For 18 nitrogen interstitials we calculated the density of states near the Fermi level and maximum shift of a host atom with PBE in VASP, and the table collects those values.

| crystal | crystal structure | defect | DOS within 0.4 eV of the Fermi level (states/eV per atom) | max. shift of a host atom (Å) |
|---|---|---|---|---|
| LiPt | CsCl type | N interstitial, cell of 33 atoms | 0.4 | 0.356 |
| MoN | P6_3mc | N interstitial, cell of 33 atoms | 0.4 | 0.350 |
| ZrHfN2 | P4/mmm | N interstitial, cell of 33 atoms | 0.3 | 0.346 |
| HfN | rock salt | N interstitial, cell of 33 atoms | 0.3 | 0.329 |
| TaNbC2 | R-3m | N interstitial, cell of 33 atoms | 0.3 | 0.306 |
| Be | hcp | N interstitial, cell of 37 atoms | 0.1 | 0.264 |
| Al2Rh | P4/mmm | N interstitial, cell of 25 atoms | 0.3 | 0.245 |
| Ti3TaSi4 | Pmmm | N interstitial, cell of 33 atoms | 0.6 | 0.224 |
| HfTiCN | R3m | N interstitial, cell of 29 atoms | 0.3 | 0.222 |
| ZrHfH4 | C2/m | N interstitial, cell of 25 atoms | 0.3 | 0.189 |
| ZrTaC2 | R-3m | N interstitial, cell of 29 atoms | 0.3 | 0.181 |
| Ti3CN2 | P-3m1 | N interstitial, cell of 25 atoms | 0.3 | 0.166 |
| ZnAl6 | R-3m | N interstitial, cell of 29 atoms | 0.4 | 0.153 |
| HfC | rock salt | N interstitial, cell of 33 atoms | 0.2 | 0.152 |
| TiB2 | P6/mmm | N interstitial, cell of 25 atoms | 0.2 | 0.142 |
| ScPt3 | Cu3Au type | N interstitial, cell of 33 atoms | 0.5 | 0.130 |
| In | I4/mmm | N interstitial, cell of 28 atoms | 0.5 | 0.122 |
| Fe3Pd | Cu3Au type | N interstitial, cell of 33 atoms | 1.1 | 0.089 |

Maximum shift of a host atom and density of states near the Fermi level don't seem to be connected in any clear way for these crystals. For maximum shift of a host atom, the two ends are the N interstitial in LiPt at 0.356 Å and the N interstitial in Fe3Pd at 0.089 Å. The 5 crystals that contain nitrogen have a mean maximum shift of a host atom of 0.283 Å, and the rest have one of 0.196 Å.